Calculated Debye temperature and density of crystals that contain gallium

MACE calculations with MACE-MPA-0 give the Debye temperature and density listed here for 12 crystals that contain gallium.

| crystal | structure | elastic Debye temperature (K) | density (g/cm³) |
|---|---|---|---|
| GaAs | zinc blende | 295.51 | 5.08 |
| GdGaGe | P-6m2 | 288.64 | 7.82 |
| Al2GaSb2As | Cm | 271.76 | 4.45 |
| LiGaNiCl6 | P-31c | 307.24 | 3.25 |
| GaInO3 | R-3 | 482.58 | 6.69 |
| GaIn3Cu4O8 | P2/m | 347.74 | 6.07 |
| AlGaPN | Pm | 495.09 | 3.78 |
| ScTaGa2 | Pmmm | 335.83 | 8.79 |
| Al3GaIn2P6 | P31m | 392.44 | 3.46 |
| GaIn2P3 | Cm | 310.78 | 4.39 |
| LiGaSe2 | I-42d | 239.19 | 4.03 |
| Ga4InSb4P | I-4 | 238.75 | 5.28 |

In this table the density and the Debye temperature show no clear relation. The density is highest for ScTaGa2, at 8.79 g/cm³, and lowest for LiGaNiCl6, at 3.25 g/cm³.